# Status of the density and volume per atom calculations for crystals with the cubic Laves structure that contain thallium

In this round I calculated density and volume per atom for 13 crystals with the cubic Laves structure that contain thallium using VASP 6.6.1 with PBE, and I list the values here. The mean atomic mass in the table is not a calculated result. It follows directly from the formula of each crystal.

```
crystal  density (g/cm³)  mean atomic mass (u)  volume per atom (Å³)
TlPb2               9.99                 206.3                 34.28
Tl2Hg              10.13                 203.1                 33.31
TlOs2              17.97                 194.9                 18.01
Ta2Tl              14.90                 188.8                 21.03
Tl2Cl               7.39                 148.1                 33.26
MgTl2               7.74                 144.4                 30.96
BeTl2               7.81                 139.3                 29.60
TlRh2              12.80                 136.7                 17.74
TlMo2              11.65                 132.1                 18.83
Cr2Tl              11.03                 102.8                 15.47
TlSi2               7.08                  86.9                 20.37
TlO2                9.52                  78.8                 13.74
TlB2                8.76                  75.3                 14.28
```

As far as I can see, the volume per atom tends to follow the mean atomic mass: where the mean atomic mass is higher, the volume per atom is usually larger too. The trend fails for TlOs2 and BeTl2. TlOs2 leads in mean atomic mass, 194.9 u to 139.3 u, and yet its volume per atom of 18.01 Å³ is smaller than the 29.60 Å³ of BeTl2. I compared BeTl2 and TlRh2, whose mean atomic mass is almost the same at 139.3 u and 136.7 u. Their volume per atom, however, is clearly different, 29.60 Å³ for the first and 17.74 Å³ for the second.